### Sheets that contain phosphorus: energy above the bulk and minimum direct gap

The energy above the bulk and minimum direct gap below were calculated for 13 sheets that contain phosphorus with rev-vdW-DF2, using Quantum ESPRESSO.

| crystal | form | energy above the bulk (J/m²) | minimum direct gap (eV) |
|---|---|---|---|
| MgSnP2S6 | 2 layers | 0.264 | 2.23 |
| SrPbPI | single layer | 0.438 | 1.12 |
| CdPSe3 | 2 layers | 0.284 | 1.38 |
| CoPS3 | 2 layers | −0.079 | 0.34 |
| B3P2N | 2 layers | 0.413 | 0.36 |
| As5P | 2 layers | 0.498 | 0.17 |
| Ti2Tl2AsPSe10 | single layer | 0.277 | 1.05 |
| SnPHO3 | single layer | 0.300 | 4.14 |
| AlPN2 | single layer | 0.275 | 2.31 |
| BaSnPCl | single layer | 0.269 | 1.24 |
| PtSnP2Se6 | 2 layers | 0.253 | 0.84 |
| LuTlPI | 2 layers | 0.290 | 1.91 |
| SnPS3 | 2 layers | 0.259 | 1.72 |

No clear link between energy above the bulk and minimum direct gap appears here.